This table contains 8 crystals that contain sulfur. Their densities were not taken from experiment but calculated with BLYP+D3(BJ) in VASP 6.6.1. No calculation is required for the mean atomic mass, which is fixed by the formula.

| crystal | structure | mean atomic mass (u) | density (g/cm³) |
|---|---|---|---|
| MoS2 | R3m | 53.36 | 5.172 |
| ZnS | wurtzite | 48.72 | 4.132 |
| ZnS | zinc blende | 48.72 | 4.138 |
| TaS2 | CdI2 type | 81.69 | 7.356 |
| NaLiZnS2 | P3m1 | 31.89 | 3.095 |
| MgS | wurtzite | 28.18 | 2.149 |
| ZnS | P6_3mc | 48.72 | 4.136 |
| MoS2 | P-3m1 | 53.36 | 5.218 |

Of all entries, TaS2 has the highest density, at 7.356 g/cm³, and MgS the lowest, at 2.149 g/cm³. The mean atomic mass and the density largely increase together: the higher the density, the higher the mean atomic mass in most cases.